## Transverse speed of sound and volume per atom of crystals of space group R-3m: calculated values

Listed below are the transverse speed of sound and volume per atom of 7 crystals of space group R-3m. All values were calculated at the PBE level, with SIESTA 5.4.2 used throughout.

```
crystal,transverse speed of sound (km/s),volume per atom (Å³)
LiCoO2,4.25,8.26
NiO,3.27,9.22
ZnCdO2,2.90,11.66
NaHF2,2.40,12.53
GaN,3.96,12.53
AlIn,0.97,22.36
Na6ZnGa2,1.74,27.04
```

The volume per atom and the transverse speed of sound are found to change in opposite directions in most cases. GaN goes against this: its volume per atom is larger than that of ZnCdO2 (12.53 Å³ against 11.66 Å³), yet its transverse speed of sound is higher (3.96 km/s against 2.90 km/s). A mean transverse speed of sound of 3.47 km/s is obtained for the 3 crystals that contain oxygen, compared with 2.27 km/s for the rest.